Comparing crystals that contain aluminium by volume per atom, maximum zone-centre phonon frequency without LO shift and minimum optical phonon frequency

For 10 crystals that contain aluminium, the table gives the volume per atom, maximum zone-centre phonon frequency without LO shift and minimum optical phonon frequency as calculated with PBE. The calculations were run in CP2K 2026.2.

```
crystal               volume per atom (Å³)  max. phonon at Γ, no LO shift (cm⁻¹)  min. optical phonon at Γ (cm⁻¹)
Al2Au (antifluorite)                  18.4                                   258                            223.3
ZrAl (WC type)                        20.2                                   295                            150.5
AlGa2In2Sb5 (R3m)                     32.9                                   305                            −52.8
Ta4Al3Ru (Im-3m)                      16.4                                   309                           −105.5
AlIn2As3 (I-4m2)                      27.6                                   335                             49.6
AlGaCo2 (P4/mmm)                      11.8                                   350                            184.0
NbAl2Ni (I-4m2)                       14.8                                   359                            131.1
La2LuAlO6 (Cm)                        15.0                                   612                           −134.9
Al2GaInO6 (R3)                        10.2                                   659                            158.9
AlB2 (P6/mmm)                          8.6                                   976                            291.4
```

The volume per atom ranges from 8.6 Å³ for AlB2 to 32.9 Å³ for AlGa2In2Sb5. Across most of the table, the crystals with a larger volume per atom are the ones with a lower maximum zone-centre phonon frequency without LO shift. Al2Au and AlGa2In2Sb5 are one counterexample. The volume per atom of AlGa2In2Sb5 (32.9 Å³) is larger than that of Al2Au (18.4 Å³), but the maximum zone-centre phonon frequency without LO shift of AlGa2In2Sb5 (305 cm⁻¹) is higher than that of Al2Au (258 cm⁻¹). Among the crystals, 3 contain indium. Their mean volume per atom is 23.6 Å³, compared with 15.0 Å³ for the remaining ones.

When reading the table of phonon frequencies, treat a negative value as an imaginary frequency. Its presence shows that this form of the structure is not stable.